Values of density of states near the Fermi level, substitution energy and change in volume per atom in antimony-doped crystals

The table below lists the density of states near the Fermi level, substitution energy and change in volume per atom of 10 antimony-doped crystals, all calculated with r2SCAN+D3(BJ) in the unnamed code.

| crystal | crystal structure | defect | DOS within 0.4 eV of the Fermi level (states/eV per atom) | substitution energy (eV) | change in volume (%) |
|---|---|---|---|---|---|
| NbWSe2S2 | P3m1 | Sb-doped, cell of 24 atoms | 0.31 | 1.74 | 0.7 |
| NbSnSeS3 | Cm | Sb-doped, cell of 36 atoms | 0.27 | 1.72 | 2.2 |
| Pt5Te2Se8 | C2/m | Sb-doped, cell of 30 atoms | 0.23 | -0.01 | -0.4 |
| HfTe2 | CdI2 type | Sb-doped, cell of 27 atoms | 0.20 | 1.49 | -1.5 |
| W2Mo2Te7Se | Pm | Sb-doped, cell of 24 atoms | 0.29 | 0.90 | -2.1 |
| Hf2TaSnS8 | P3m1 | Sb-doped, cell of 48 atoms | 0.20 | 5.25 | 0.6 |
| TiTe2 | CdI2 type | Sb-doped, cell of 27 atoms | 0.42 | 2.78 | 3.3 |
| NbS2 | P6_3/mmc | Sb-doped, cell of 24 atoms | 0.54 | 4.54 | 3.6 |
| ZrTe2 | CdI2 type | Sb-doped, cell of 27 atoms | 0.25 | 1.43 | -1.2 |
| NbWSe4 | P-6m2 | Sb-doped, cell of 24 atoms | 0.46 | 3.65 | 4.6 |

Broadly, where the change in volume per atom is larger, the density of states near the Fermi level is higher too. One exception is given by Sb-doped Hf2TaSnS8 and Sb-doped W2Mo2Te7Se: the change in volume per atom is larger for Sb-doped Hf2TaSnS8 (0.6 %) than for Sb-doped W2Mo2Te7Se (-2.1 %), while the density of states near the Fermi level is lower for Sb-doped Hf2TaSnS8 (0.20 states/eV per atom) than for Sb-doped W2Mo2Te7Se (0.29 states/eV per atom). Splitting the table, we find a mean density of states near the Fermi level of 0.40 states/eV per atom for the 4 crystals that contain niobium and of 0.27 states/eV per atom for all others.

Each defect is neutral, and its energy is defined for atoms exchanged with the pure elements.